Results for elemental crystals: density and volume per atom

The density and volume per atom of 15 elemental crystals were computed at the HSE06 level with VASP. The table below collects the results.

```
crystal	structure	density (g/cm³)	volume per atom (Å³)
Zr	hcp	6.48	23.4
Sn	fcc	7.22	27.3
Ca	fcc	1.54	43.1
Sb	hcp	7.74	26.1
Rb	fcc	1.54	92.0
Nb	fcc	8.27	18.6
Sb	fcc	7.74	26.1
Zn	fcc	7.20	15.1
Pb	fcc	11.22	30.7
Te	P3_121	5.89	36.0
Ca	I4/mmm	1.50	44.4
Os	hcp	22.76	13.9
Cs	fcc	1.79	123.1
Ni	bcc	8.90	10.9
V	bcc	6.35	13.3
```

Of all entries, the volume per atom of Cs was largest (123.1 Å³), and that of Ni was smallest (10.9 Å³). As a tendency, the density was lower for crystals with a larger volume per atom.

One exception was Pb: its volume per atom was larger than that of V (30.7 Å³ against 13.3 Å³), yet its density was higher (11.22 g/cm³ against 6.35 g/cm³). For Pb the volume per atom was larger than for V, but the atoms were heavier on average (207 u against 51 u), and this made Pb the denser one.